Crystals of three elements: volume per atom and density

We use tblite to calculate, with GFN1-xTB, the volume per atom and density of 16 crystals of three elements. The table collects the results. The column of mean atomic mass needs no calculation. We read it off the formula.

```
crystal          mean atomic mass (u)  volume per atom (Å³)  density (g/cm³)
Si4GeC3 (Pmm2)                  27.63                  14.6             3.15
B5SbP6 (Amm2)                   30.14                  17.1             2.93
Ti6CN5 (C2/m)                   30.77                   9.3             5.48
Ga2SiO5 (Pnma)                  30.94                  12.2             4.21
Al3AsP2 (C222)                  36.30                  21.4             2.81
Ti8CN3 (C222)                   36.41                  12.4             4.89
Ge3SnC4 (R-3m)                  48.08                  13.4             5.97
GaAlAs2 (C222)                  61.64                  22.8             4.49
Ga4As3N (I-42m)                 64.71                  20.6             5.21
Ga3AlAs4 (Cc)                   66.98                  23.4             4.75
Ga5SbAs6 (P3m1)                 76.66                  24.9             5.11
W3SnS8 (Imm2)                   77.23                  17.7             7.26
Ga4SbAs5 (I-4)                  77.53                  25.2             5.10
Ga3In4As7 (R3m)                 85.21                  25.7             5.51
In5As3P2 (Cm)                   86.08                  27.4             5.22
W4Se5S3 (P3m1)                 102.20                  18.1             9.37
```

Crystals with a higher mean atomic mass mostly have a larger volume per atom as well. Compare W4Se5S3 and Ga5SbAs6. The mean atomic mass of W4Se5S3 is higher, 102.20 u against 76.66 u, but its volume per atom is smaller: 18.1 Å³ against 24.9 Å³. Likewise, W3SnS8 has a higher mean atomic mass than GaAlAs2 (77.23 u against 61.64 u), and still its volume per atom of 17.7 Å³ is smaller than the 22.8 Å³ we compute for GaAlAs2. Compare W3SnS8 and Ga4SbAs5. Their mean atomic mass nearly matches (77.23 u, 77.53 u), while the volume per atom clearly differs (17.7 Å³, 25.2 Å³). On average, the volume per atom is 23.9 Å³ for the 8 crystals that contain arsenic and 14.3 Å³ for the others. The volume per atom ranges from 9.3 Å³ for Ti6CN5 to 27.4 Å³ for In5As3P2.